**Crystals that contain yttrium: volume per atom, band gap on the k-point mesh and maximum atomic spin moment**

We calculated volume per atom, band gap on the k-point mesh and maximum atomic spin moment for 13 crystals that contain yttrium with PBE+U, using VASP 6.6.1, and put the results in the table below. Gaps under 0.1 eV are given as zero. Calculations like these don't tell us whether all of these crystals can actually be made. Some of them exist only on paper.

| crystal | structure | volume per atom (Å³) | gap on the k-point mesh (eV) | max. spin moment of an atom (μB) |
|---|---|---|---|---|
| Gd3YO6 | R-3 | 15.91 | 4.0 | 6.8 |
| Y2FeGe4O12 | P-1 | 13.92 | 2.2 | 3.8 |
| Y4MnO7 | C2/m | 13.66 | 1.9 | 4.5 |
| K3YMn2O6 | Pnnm | 19.51 | 1.2 | 3.7 |
| Ba2Y2Fe4O11 | Cmmm | 12.76 | 0.8 | 4.2 |
| BaYCo4O7 | Cmc2_1 | 14.04 | 0.8 | 2.9 |
| YCoGe2O7 | Cmme | 11.37 | 0.7 | 2.0 |
| EuY3Pd4Ge4 | Pmmn | 20.20 | 0.0 | 6.7 |
| Eu2Y3GaCo5 | Cmcm | 20.83 | 0.0 | 6.8 |
| BaYMn2O6 | C2/m | 12.07 | 0.0 | 3.7 |
| Y4TiFe2O10 | I4/mmm | 12.16 | 0.0 | 4.1 |
| YFeRe2O8 | P2/c | 12.27 | 0.0 | 3.7 |
| YCo3Ni4O12 | Im-3 | 9.72 | 0.0 | 2.0 |

In most cases, a crystal with a larger maximum atomic spin moment also has a larger volume per atom. Y4TiFe2O10 and BaYCo4O7 don't follow the trend. The maximum atomic spin moment of Y4TiFe2O10 is 4.1 μB, that of BaYCo4O7 2.9 μB, yet Y4TiFe2O10 has the smaller volume per atom: 12.16 Å³ against 14.04 Å³.